I calculated the formation energy, volume per atom and density for 12 crystals that contain carbon with r2SCAN, using VASP, and list the results below.

| crystal | structure | formation energy (eV/atom) | volume per atom (Å³) | density (g/cm³) |
|---|---|---|---|---|
| Si7Sn3C2 | Cm | 0.393 | 18.3 | 4.37 |
| TiSiC2 | Pmc2_1 | -0.280 | 11.5 | 3.62 |
| CoCO3 | R-3c | -1.421 | 9.2 | 4.27 |
| Hf8C5 | R-3m | -0.942 | 15.2 | 12.53 |
| Si8GeC7 | Pm | -0.087 | 11.4 | 3.48 |
| Ti2Cr2C3 | C2/m | -0.545 | 10.5 | 5.35 |
| TaNb4C5 | C2/m | -0.711 | 11.2 | 9.06 |
| TiNbCN | Pmm2 | -0.837 | 10.8 | 6.42 |
| Li6CS | P-6m2 | -0.379 | 12.0 | 1.48 |
| TiWCN | R3m | -0.797 | 10.1 | 10.60 |
| SnGeSiC | Cm | 0.416 | 18.3 | 5.25 |
| Si3GeSnC3 | Pm | 0.269 | 14.0 | 4.61 |

As a rule, a larger volume per atom goes with a higher formation energy in this table, with some exceptions. The tendency does not hold for Hf8C5 and Si8GeC7. Although Hf8C5 has the larger volume per atom, 15.2 Å³ compared with 11.4 Å³, its formation energy of -0.942 eV/atom is lower than the -0.087 eV/atom of Si8GeC7. Taking only the 3 crystals that contain tin, the mean volume per atom is 16.9 Å³, compared with 11.3 Å³ for all other entries.